Table below has 9 crystals that contain germanium. Columns: mean nearest-neighbour distance and density. All values calculated with Tersoff in LAMMPS 22 Jul 2025.

| crystal | structure | mean nearest-neighbour distance (Å) | density (g/cm³) |
|---|---|---|---|
| Si5Ge7 | P3m1 | 2.395 | 4.178 |
| SiGe3 | Pmn2_1 | 2.402 | 4.655 |
| Si11Ge | C2 | 2.356 | 2.610 |
| SiGe | Pmc2_1 | 2.380 | 3.931 |
| Si9Ge5 | C2 | 2.373 | 3.494 |
| Si7Ge | R3m | 2.357 | 2.748 |
| Si5Ge | Pm | 2.359 | 2.885 |
| Si7Ge9 | P3m1 | 2.393 | 4.116 |
| Si11Ge | Pmm2 | 2.355 | 2.610 |

For mean nearest-neighbour distance, SiGe3 is at the top with 2.402 Å and Si11Ge (Pmm2) at the bottom with 2.355 Å. Where the mean nearest-neighbour distance is larger, the density is mostly higher as well.